### Lattice parameter c and formation energy of crystals of space group I4mm that contain cadmium

This entry collects lattice parameter c and formation energy for 7 crystals of space group I4mm that contain cadmium. None of the values is measured: I calculated all of them in the unnamed plane-wave code with PBEsol.

| crystal | c (Å) | formation energy (eV/atom) |
|---|---|---|
| ScVCd | 13.4227 | 0.1288 |
| TiVCd | 13.2607 | 0.0971 |
| HfVCd | 13.1988 | 0.1692 |
| SrCdOsO4 | 12.8212 | -1.4607 |
| SrCdRuO4 | 12.5309 | -1.5033 |
| CdIrSi3 | 10.8547 | -0.1744 |
| LuVCd | 9.7350 | 0.2513 |

Of the crystals listed, ScVCd has the largest lattice parameter c, 13.4227 Å, and LuVCd the smallest, 9.7350 Å. The lattice parameter c does not follow the formation energy in any clear way here.